Mean nearest-neighbour distance and surface energy for a set of films with (110) faces

We calculated the mean nearest-neighbour distance and surface energy of 17 films with (110) faces with PET-OMat-S in UPET 0.3.1 and give the results in the table.

```
crystal          crystal structure    film  mean nearest-neighbour distance (Å)  surface energy (J/m²)
MnPtSb(110)           half-Heusler  10.9 Å                               2.6370                   0.99
CuSn4(110)                    Ccce   5.7 Å                               2.6897                   0.34
ZrTaSi4(110)                  F222   4.3 Å                               2.5208                   1.57
Mn3Ga(110)                   Fm-3m   6.0 Å                               2.4757                   1.74
HfTiNbN3(110)                 I4mm   4.4 Å                               2.1162                   1.06
Pb2SeS(110)                   P2/m  11.0 Å                               2.8216                   0.36
FeCoNi2(110)                  Pmmm   4.0 Å                               2.4079                   2.05
RuSi(110)                CsCl type   4.1 Å                               2.4811                   1.75
In2AgSn(110)                P4/mmm   9.4 Å                               3.0251                   0.35
AlCuTe2(110)                 I-42d  10.8 Å                               2.5765                   0.32
In(110)                        bcc  13.5 Å                               3.2808                   0.27
FeCoB(110)                    Fmmm   5.4 Å                               2.0383                   2.67
Al2CoRu(110)                P4/mmm   8.2 Å                               2.4939                   2.09
Ga2Au(110)            antifluorite   4.4 Å                               2.6413                   0.65
HfTiSi2Ge2(110)               F222   6.4 Å                               2.5210                   1.41
AlGaIrRu(110)                 P4mm   8.5 Å                               2.5728                   1.82
Fe3Si(110)                   Fm-3m   5.9 Å                               2.4087                   2.17
```

The mean nearest-neighbour distance is largest for In(110) (3.2808 Å) and smallest for FeCoB(110) (2.0383 Å). On the whole, the mean nearest-neighbour distance falls as the surface energy rises: where the surface energy is higher, the mean nearest-neighbour distance tends to be smaller. Al2CoRu(110) and HfTiNbN3(110) go the other way. Although the surface energy of Al2CoRu(110) is higher (2.09 J/m² versus 1.06 J/m²), its mean nearest-neighbour distance of 2.4939 Å is larger than the 2.1162 Å found for HfTiNbN3(110).